Using PBE in CP2K, we obtained the maximum gap near the Fermi level and maximum atomic spin moment of 9 point defects in crystals that contain zirconium. The table shows them. All geometries had been optimized with r2SCAN before this work.

| crystal | crystal structure | defect | max. gap near the Fermi level (eV) | max. spin moment of an atom (μB) |
|---|---|---|---|---|
| ZrHf2TiO8 | I-4 | Sc-doped, cell of 24 atoms | 3.41 | 0.109 |
| ZrSiC2 | P3m1 | V-doped, cell of 32 atoms | 1.02 | 0.195 |
| Zr3Si3N8 | R3 | Ge-doped, cell of 28 atoms | 0.57 | 0.268 |
| Zr2HfTiO8 | C222 | Sb-doped, cell of 36 atoms | 2.48 | 0.372 |
| ZrTiPb2O6 | P4mm | Al-doped, cell of 30 atoms | 2.53 | 0.403 |
| ZrSiO4 | C2 | 25% Ga | 3.08 | 0.499 |
| ZrHf3O8 | P-42m | Hf vacancy (site 1 of 2), cell of 23 atoms | 2.65 | 0.804 |
| Zr3GeO8 | I-42m | Zr vacancy (4-fold site), cell of 23 atoms | 3.08 | 0.832 |
| ZrTiO4 | C2/m | V-doped, cell of 36 atoms | 2.19 | 1.036 |

Sc-doped ZrHf2TiO8 has the largest maximum gap near the Fermi level, 3.41 eV. Ge-doped Zr3Si3N8 has the smallest maximum gap near the Fermi level, 0.57 eV. In this table, maximum atomic spin moment and maximum gap near the Fermi level show no clear relation. On average, the maximum gap near the Fermi level is 1.56 eV for the 3 crystals that contain silicon. For the rest, it is 2.72 eV.